### Crystals of space group R3 that contain sulfur: density and mean nearest-neighbour distance

This table lists the density and mean nearest-neighbour distance of 14 crystals of space group R3 that contain sulfur, which I calculated with PET-OMat-S+D3(BJ) in UPET. Unlike the other columns, the mean atomic mass needs no calculation beyond the formula.

| crystal | density (g/cm³) | mean nearest-neighbour distance (Å) | mean atomic mass (u) |
|---|---|---|---|
| Co4Sb3AsS4 | 7.2 | 2.33 | 67 |
| AlIn3S6 | 4.5 | 2.46 | 56 |
| AlGa3S6 | 4.0 | 2.38 | 43 |
| Hf3SeS5 | 6.5 | 2.55 | 86 |
| Sn3SeS5 | 4.7 | 2.59 | 66 |
| Zr3SeS5 | 4.2 | 2.57 | 57 |
| SnP2S6 | 3.1 | 2.09 | 41 |
| AlGaIn2S6 | 4.4 | 2.42 | 52 |
| Hf3Se5S | 7.4 | 2.61 | 107 |
| Li2ZrSO6 | 4.2 | 1.77 | 23 |
| Co4SbAs3S4 | 6.8 | 2.29 | 59 |
| Sn3Se4S2 | 5.5 | 2.66 | 82 |
| Sn3Se5S | 5.7 | 2.67 | 87 |
| AlGa2InS6 | 4.2 | 2.40 | 47 |

As a rule, the mean atomic mass is higher where the mean nearest-neighbour distance is larger, though not in every case. Compare AlIn3S6 with Co4Sb3AsS4. With 2.46 Å against 2.33 Å, AlIn3S6 has a larger mean nearest-neighbour distance, yet its mean atomic mass of 56 u is lower than the 67 u of Co4Sb3AsS4. The mean nearest-neighbour distance is largest for Sn3Se5S, at 2.67 Å, and smallest for Li2ZrSO6, at 1.77 Å. Although Sn3SeS5 (2.59 Å) and Hf3Se5S (2.61 Å) are close in mean nearest-neighbour distance, their mean atomic mass differs clearly, with 66 u for Sn3SeS5 against 107 u for Hf3Se5S.